Calculated band gap, bulk modulus and shear modulus of crystals of three elements

Below are band gap, bulk modulus and shear modulus of 8 crystals of three elements, all computed with r2SCAN+D3(BJ) in the unnamed code.

\begin{tabular}{lrrr}
\hline
crystal & band gap (eV) & bulk modulus (GPa) & shear modulus (GPa) \\
\hline
PtTeSe (P-3m1) & 0.0 & 52.74 & 32.3 \\
ZrTeSe (P-3m1) & 0.0 & 29.99 & 20.8 \\
Sb2Se2S (R-3m) & 0.1 & 35.57 & 22.3 \\
InAgSe2 (I-42d) & 0.4 & 53.68 & 12.7 \\
Sc2AlN3 (Immm) & 0.9 & 230.49 & 169.4 \\
H6Se4C13 (P-1) & 1.7 & 12.32 & 5.1 \\
AsNF2 (Cmc2\_1) & 3.8 & 15.98 & 5.8 \\
NaTaO3 (R-3) & 5.3 & 94.28 & 46.9 \\
\hline
\end{tabular}

Of all entries, Sc2AlN3 has the highest bulk modulus (230.49 GPa) and H6Se4C13 the lowest (12.32 GPa). A higher bulk modulus tends to go with a higher shear modulus. InAgSe2 and Sb2Se2S break the pattern. The bulk modulus of InAgSe2 is higher (53.68 GPa against 35.57 GPa), but its shear modulus is lower (12.7 GPa against 22.3 GPa). Averaged over the 5 crystals that contain selenium, the bulk modulus is 36.86 GPa. Over the remaining crystals it is 113.58 GPa.